### Electron affinity and minimum direct gap in a set of films that contain phosphorus

The table lists 8 films that contain phosphorus. For each, it gives the electron affinity and minimum direct gap. All values were calculated with PBE in GPAW 26.7.0.

| crystal | crystal structure | film | electron affinity (eV) | minimum direct gap (eV) |
|---|---|---|---|---|
| Al5P4N(100) | Imm2 | 5.6 Å | 4.9 | 0.527 |
| Al2SbP(010) | Cm | 10.4 Å | 4.5 | 0.903 |
| Al5Ga5As6P4(11-20) | – | 10 Å, P at the surface | 4.3 | 1.058 |
| Al2In2AsP3(11-20) | – | 8 Å, As at the surface | 3.9 | 1.696 |
| LiP5(100) | Pna2_1 | 5.3 Å | 3.9 | 0.734 |
| Hg2PBr(11-20) | R3m | 4.3 Å | 3.8 | 2.396 |
| Al4As3P(010) | Cm | 4.0 Å | 3.7 | 2.158 |
| YInP2(11-20) | R-3m | 4.0 Å | 3.7 | 1.122 |

Split the table into two groups. The 5 crystals that contain aluminium have a mean electron affinity of 4.3 eV. The rest average 3.8 eV. A larger electron affinity mostly goes with a smaller minimum direct gap. The link is not strict. Al5Ga5As6P4(11-20) and LiP5(100) break this trend. Al5Ga5As6P4(11-20) has the larger electron affinity of the two, 4.3 eV against 3.9 eV. Yet its minimum direct gap is larger: 1.058 eV against 0.734 eV.